We calculated the distance to the site's neighbours, substitution energy and change in volume per atom of 7 point defects in crystals that contain niobium using PET-MAD-S 1.6 as implemented in UPET. The table below collects the values.

| crystal | crystal structure | defect | mean distance to neighbours (Å) | substitution energy (eV) | change in volume (%) |
|---|---|---|---|---|---|
| TaNbO5 | P2/m | Zr-doped, cell of 28 atoms | 2.08 | 0.43 | 1.687 |
| Zr2NbN3 | P-3m1 | F-doped, cell of 24 atoms | 2.46 | 0.33 | 1.370 |
| Nb | bcc | V-doped, cell of 32 atoms | 2.82 | 0.15 | −0.790 |
| NbAlRu2 | Heusler | Ge-doped, cell of 32 atoms | 2.67 | 1.12 | 0.114 |
| Zr2TaNbN4 | Pmm2 | Ti-doped, cell of 32 atoms | 2.21 | −1.00 | −0.581 |
| Nb6BiSb | Pm-3 | Si-doped, cell of 32 atoms | 2.89 | −0.13 | −1.108 |
| NbSi2 | P6_422 | Zr-doped, cell of 27 atoms | 2.75 | 0.16 | 1.450 |

Broadly, the crystals with the larger changes in volume per atom were those with the smaller distances to the site's neighbours. A counterexample came from Zr-doped NbSi2 and Ti-doped Zr2TaNbN4: with 1.450 % the change in volume per atom of Zr-doped NbSi2 was larger than the −0.581 % of Ti-doped Zr2TaNbN4, but its distance to the site's neighbours of 2.75 Å was larger than 2.21 Å. At one end of the range was Si-doped Nb6BiSb, with a distance to the site's neighbours of 2.89 Å. At the other was Zr-doped TaNbO5, with 2.08 Å. All defects were treated as neutral. Their energies assumed that atoms were exchanged with the pure elements.